# Table of maximum zone-centre phonon frequency without LO shift, lattice parameter a and minimum optical phonon frequency for crystals of space group P3m1 that contain sulfur

We calculated the maximum zone-centre phonon frequency without LO shift, lattice parameter a and minimum optical phonon frequency of 19 crystals of space group P3m1 that contain sulfur with SevenNet-l3i5 in SevenNet. The table collects the results. The column of mean atomic mass comes from the formula, not from the calculations.

| crystal | max. phonon at Γ, no LO shift (cm⁻¹) | a (Å) | min. optical phonon at Γ (cm⁻¹) | mean atomic mass (u) |
|---|---|---|---|---|
| YAgSO | 433.15 | 4.7697 | -88.45 | 61.21 |
| LiGaTeS | 306.81 | 3.7826 | -57.47 | 59.08 |
| NaLiS2 | 408.06 | 4.2250 | -48.57 | 23.51 |
| LiInS2 | 398.44 | 4.1168 | -27.52 | 46.47 |
| Hg4SeS3 | 259.91 | 4.2928 | 19.94 | 122.19 |
| Cd6TeS5 | 280.43 | 4.2701 | 21.21 | 80.20 |
| Cd2Hg2SeS3 | 270.06 | 4.2729 | 22.69 | 100.14 |
| LiGaS2 | 453.10 | 3.9116 | 23.78 | 35.20 |
| MgHg2S3 | 324.57 | 4.1810 | 24.85 | 86.94 |
| LiAlS2 | 577.78 | 3.8087 | 27.70 | 24.51 |
| MnCd2SeS2 | 266.10 | 4.1960 | 30.71 | 70.47 |
| Zn4TeSeS2 | 302.16 | 4.0317 | 31.03 | 66.53 |
| CdHgS2 | 271.30 | 4.2315 | 32.49 | 94.28 |
| Mn4SeS3 | 279.44 | 4.0366 | 38.15 | 49.36 |
| ZnHgS2 | 309.53 | 4.0339 | 43.07 | 82.52 |
| MgZn2SeS2 | 343.98 | 3.9788 | 52.59 | 49.69 |
| GaCuSO | 376.34 | 3.4524 | 54.13 | 45.33 |
| MgCdS2 | 306.23 | 4.1253 | 61.98 | 50.21 |
| LiBS2 | 830.85 | 3.3158 | 137.99 | 20.47 |

As a tendency, a higher mean atomic mass is found together with a larger lattice parameter a. NaLiS2 runs against this tendency: its lattice parameter a is larger than that of LiGaTeS (4.2250 Å vs. 3.7826 Å), but its mean atomic mass is lower (23.51 u vs. 59.08 u). Averaged over the 3 crystals that contain gallium, the lattice parameter a is 3.7155 Å. The remaining crystals average 4.1179 Å. Where a frequency is negative, it stands for an imaginary mode, and the structure is then not stable in this form.